Calculated elastic constant C11, volume per atom and minimum optical phonon frequency of crystals that contain thallium

The following 19 crystals that contain thallium were calculated with PET-OMAD-S in UPET, and the table gives their elastic constant C11, volume per atom and minimum optical phonon frequency.

| crystal | structure | C11 (GPa) | volume per atom (Å³) | min. optical phonon at Γ (cm⁻¹) |
|---|---|---|---|---|
| TlPbI3 | cubic perovskite | 49.5 | 47.0 | -45.29 |
| AlTlHgTe4 | I-4 | 39.4 | 33.0 | 33.70 |
| YTlTe2 | R-3m | 62.1 | 32.9 | 45.01 |
| InTlTe2 | I4/mcm | 34.2 | 31.5 | 22.23 |
| Cs2GaTlCl6 | P4/mmm | 47.4 | 29.9 | -120.89 |
| AlTl5Bi6 | I4/mmm | 55.9 | 29.0 | 21.96 |
| Tl3SbSe3 | R3m | 36.5 | 28.8 | 28.29 |
| Sr2TlCdHg4 | R-3m | 53.6 | 25.7 | 27.61 |
| HfAlTlP2 | P-4m2 | 30.6 | 24.3 | 50.45 |
| LuTlS2 | R-3m | 67.2 | 23.8 | 43.05 |
| InTlS2 | R-3m | 87.8 | 23.4 | 46.74 |
| InTlPt | half-Heusler | 114.3 | 22.5 | 108.01 |
| Zn3TlAs2P | P-6m2 | 86.8 | 21.1 | -52.96 |
| TlCu2Se2 | I4/mmm | 77.1 | 20.1 | 37.95 |
| Li2TlCd | F-43m | 43.5 | 19.1 | 109.12 |
| RbTlO2 | R-3m | 122.7 | 16.6 | 71.09 |
| KTlO2 | R-3m | 135.4 | 15.6 | 101.20 |
| NaTl2RhF6 | Fm-3m | 85.2 | 15.3 | 24.23 |
| NaTlO2 | R-3m | 160.0 | 13.5 | 129.53 |

In general, the elastic constant C11 is lower where the volume per atom is larger. The relation is a tendency, not a rule. A counterexample is TlPbI3 against HfAlTlP2: its volume per atom is larger (47.0 Å³ against 24.3 Å³), but its elastic constant C11 of 49.5 GPa is higher than the 30.6 GPa of HfAlTlP2. One more exception is given by YTlTe2 and Li2TlCd. Although the volume per atom of YTlTe2 is larger (32.9 Å³ compared with 19.1 Å³), the elastic constant C11 of YTlTe2 is higher (62.1 GPa compared with 43.5 GPa). In the series NaTlO2 13.5 Å³, KTlO2 15.6 Å³, RbTlO2 16.6 Å³, where one element is replaced by the next heavier member of its group, the volume per atom rises monotonically. Splitting the table by whether the crystals contain oxygen gives mean volumes per atom of 15.2 Å³ for those 3 crystals and 26.7 Å³ for the others. Where the table lists a negative phonon frequency, that frequency is imaginary, and the corresponding structure is not stable in this form. Not all of these crystals are known to be obtainable, and calculations of this kind cannot settle this. Some exist only on paper.